All of the numbers in the following table come from calculations with HSE06, run in VASP. They give the electron affinity and band gap of 16 sheets that contain chlorine. The structures used here were not relaxed with the same method but had been relaxed beforehand with PBE+D3(BJ).

```
crystal,form,electron affinity (eV),band gap (eV)
HfTiN2Cl2,single layer,4.794,2.199
InClO,2 layers,4.721,3.994
Al2Cu2Bi2S3Cl8,single layer,4.638,2.332
Bi4BrCl3O4,single layer,4.492,3.623
CuTe2Cl,2 layers,4.404,1.414
ZrNCl,single layer,4.399,2.939
LiBiCl4,single layer,4.333,3.837
InAgCl4,2 layers,4.287,3.378
Bi2PICl2,2 layers,3.865,1.608
CdCl2,"parallel, Cl over Cd",3.766,5.175
YScCl6,single layer,3.451,5.747
MgCdCl4,single layer,3.174,5.692
CuCl,4 layers,3.050,3.755
MgZnCl4,3 layers,2.993,5.917
Mg2BrCl3,2 layers,1.980,6.762
AlCl3,single layer,1.886,6.987
```

- Reading down the column, we find that the electron affinity is largest for HfTiN2Cl2, at 4.794 eV, and smallest for AlCl3, at 1.886 eV.
- In most cases, the crystal with the larger electron affinity of a pair is also the one whose band gap is smaller, so one property tends to fall as the other rises.
- An exception can be found in InClO and Bi2PICl2. With 4.721 eV, InClO has a larger electron affinity than Bi2PICl2 with 3.865 eV, yet its band gap (3.994 eV) is larger than the band gap of Bi2PICl2 (1.608 eV).
- Averaged over the 3 crystals that contain magnesium, the electron affinity is 2.716 eV. For all the other crystals, the average is 4.007 eV.
- Two crystals can be alike in one property and quite different in another. CuTe2Cl and LiBiCl4 have nearly the same electron affinity, 4.404 eV and 4.333 eV, but their band gap differs clearly, at 1.414 eV and 3.837 eV.